**Calculated mean nearest-neighbour distance, maximum zone-centre phonon frequency without LO shift and estimated Vickers hardness for crystals of space group P3m1**

The table holds calculated mean nearest-neighbour distance, maximum zone-centre phonon frequency without LO shift and estimated Vickers hardness for 15 crystals of space group P3m1. All runs used GFN1-xTB in tblite.

```
crystal     mean nearest-neighbour distance (Å)  max. phonon at Γ, no LO shift (cm⁻¹)  estimated Vickers hardness (GPa)
Ge5Sn7                                   2.6153                                 238.2                               2.0
Si2GeSn3                                 2.5326                                 392.9                               3.3
GaInAs2                                  2.5160                                 253.7                               2.6
Ga2InAs3                                 2.4821                                 245.9                               3.5
Ga6SbAs2P3                               2.4687                                 340.9                               4.4
AlGa5As5P                                2.4647                                 331.8                               4.0
AlInP2                                   2.4371                                 371.8                               4.4
Al5InP6                                  2.4130                                 406.8                               4.7
Al3AsP2                                  2.3888                                 414.0                               5.2
Al2Ga6As7N                               2.3746                                 557.6                               4.2
Al2Ga4As5N                               2.3467                                 437.2                               3.8
Si3Ge3SnC                                2.2652                                 767.6                               5.0
AlB5As2P4                                1.9662                                 917.9                              12.9
Si4SnC5                                  1.9336                                 863.9                              18.3
B3P2N                                    1.7900                                 969.5                              21.4
```

On the whole, a larger mean nearest-neighbour distance mostly comes with a lower estimated Vickers hardness here. Compare Ga6SbAs2P3 with Al2Ga4As5N: Ga6SbAs2P3 has the larger mean nearest-neighbour distance (2.4687 Å versus 2.3467 Å), but an estimated Vickers hardness (4.4 GPa) that is higher than that of Al2Ga4As5N (3.8 GPa).

A second exception: Al5InP6 has the larger mean nearest-neighbour distance (2.4130 Å against 2.3746 Å for Al2Ga6As7N), yet its estimated Vickers hardness is higher (4.7 GPa against 4.2 GPa). The highest estimated Vickers hardness in the table belongs to B3P2N, at 21.4 GPa, and the lowest to Ge5Sn7, at 2.0 GPa.